Using PBEsol in the unnamed code, we obtain the mean nearest-neighbour distance, formation energy, electronic permittivity and static permittivity of 15 crystals of three elements. The table below lists the results.

```json
[
  {"crystal": "ThZr2O6", "structure": "P-31m", "mean nearest-neighbour distance (Å)": 2.1211, "formation energy (eV/atom)": -3.5330, "electronic relative permittivity": 4.75, "static relative permittivity": 25.4},
  {"crystal": "Hf3TiO8", "structure": "P-43m", "mean nearest-neighbour distance (Å)": 1.9904, "formation energy (eV/atom)": -3.4253, "electronic relative permittivity": 5.56, "static relative permittivity": 31.1},
  {"crystal": "Y3InO6", "structure": "Pc", "mean nearest-neighbour distance (Å)": 2.1945, "formation energy (eV/atom)": -3.0839, "electronic relative permittivity": 4.51, "static relative permittivity": 19.4},
  {"crystal": "MgSiO3", "structure": "Cmcm", "mean nearest-neighbour distance (Å)": 1.8486, "formation energy (eV/atom)": -2.6990, "electronic relative permittivity": 3.43, "static relative permittivity": 14.4},
  {"crystal": "NbGaO4", "structure": "C2/m", "mean nearest-neighbour distance (Å)": 1.8837, "formation energy (eV/atom)": -2.3996, "electronic relative permittivity": 4.57, "static relative permittivity": 15.8},
  {"crystal": "Th2SN2", "structure": "I4/mmm", "mean nearest-neighbour distance (Å)": 2.5099, "formation energy (eV/atom)": -1.9488, "electronic relative permittivity": 8.58, "static relative permittivity": 80.5},
  {"crystal": "CaTeO4", "structure": "Cmcm", "mean nearest-neighbour distance (Å)": 1.9070, "formation energy (eV/atom)": -1.6747, "electronic relative permittivity": 3.47, "static relative permittivity": 10.0},
  {"crystal": "MoSnO5", "structure": "Pmc2_1", "mean nearest-neighbour distance (Å)": 1.8394, "formation energy (eV/atom)": -1.6196, "electronic relative permittivity": 3.95, "static relative permittivity": 9.3},
  {"crystal": "SrAg2O2", "structure": "I4_1/amd", "mean nearest-neighbour distance (Å)": 2.1338, "formation energy (eV/atom)": -1.1676, "electronic relative permittivity": 6.32, "static relative permittivity": 29.9},
  {"crystal": "MgCdS2", "structure": "Cm", "mean nearest-neighbour distance (Å)": 2.4635, "formation energy (eV/atom)": -1.0327, "electronic relative permittivity": 5.05, "static relative permittivity": 8.0},
  {"crystal": "NaGaS2", "structure": "I-42d", "mean nearest-neighbour distance (Å)": 2.3999, "formation energy (eV/atom)": -0.9743, "electronic relative permittivity": 4.73, "static relative permittivity": 8.6},
  {"crystal": "AlI3O9", "structure": "P6_3", "mean nearest-neighbour distance (Å)": 1.8403, "formation energy (eV/atom)": -0.9612, "electronic relative permittivity": 4.47, "static relative permittivity": 9.7},
  {"crystal": "LiInS2", "structure": "Pna2_1", "mean nearest-neighbour distance (Å)": 2.4291, "formation energy (eV/atom)": -0.9571, "electronic relative permittivity": 5.09, "static relative permittivity": 8.0},
  {"crystal": "MgCdTe2", "structure": "P-4m2", "mean nearest-neighbour distance (Å)": 2.7923, "formation energy (eV/atom)": -0.6008, "electronic relative permittivity": 6.96, "static relative permittivity": 9.6},
  {"crystal": "LiH2N", "structure": "Fddd", "mean nearest-neighbour distance (Å)": 1.2865, "formation energy (eV/atom)": -0.5592, "electronic relative permittivity": 2.82, "static relative permittivity": 6.6}
]
```

The static permittivity is highest for Th2SN2, at 80.5, and lowest for LiH2N, at 6.6. Where the formation energy is higher, the static permittivity is mostly lower. SrAg2O2 and MgSiO3 go against this tendency: SrAg2O2 has the higher formation energy (−1.1676 eV/atom against −2.6990 eV/atom), yet its static permittivity is higher (29.9 against 14.4). Another exception appears with MgCdTe2 and MgCdS2. The formation energy of MgCdTe2 is higher, −0.6008 eV/atom compared with −1.0327 eV/atom for MgCdS2, but its static permittivity (9.6) is higher than that of MgCdS2 (8.0).